## Tin-doped crystals that contain phosphorus: calculated substitution energy and change in volume per atom

For 7 tin-doped crystals that contain phosphorus, the substitution energy and change in volume per atom were computed with PBEsol. The program used was VASP. The table summarises the results.

```
crystal    crystal structure                      defect  substitution energy (eV)  change in volume (%)
Be2SiGeP4                I-4  Sn-doped, cell of 32 atoms                       2.1                  2.20
AlGaIn2P4               P3m1  Sn-doped, cell of 32 atoms                       1.6                  1.95
Zn3P2                   Ia-3  Sn-doped, cell of 40 atoms                       1.6                  1.85
Al2SbP                   R3m  Sn-doped, cell of 28 atoms                       1.0                 −0.29
In2SbP                 P-4m2  Sn-doped, cell of 32 atoms                       0.8                  0.09
Ti2SbP              P6_3/mmc  Sn-doped, cell of 32 atoms                       0.7                  0.07
CdGeP2                 I-42d  Sn-doped, cell of 32 atoms                       0.1                  1.61
```

There is a general tendency for the change in volume per atom to be larger where the substitution energy is higher. The trend does not hold for Sn-doped Al2SbP and Sn-doped CdGeP2. Although the substitution energy of Sn-doped Al2SbP is higher (1.0 eV compared with 0.1 eV), its change in volume per atom of −0.29 % is smaller than the 1.61 % of Sn-doped CdGeP2. Averaged over the 3 crystals that contain antimony, the change in volume per atom comes to −0.04 %, compared with 1.90 % for the others.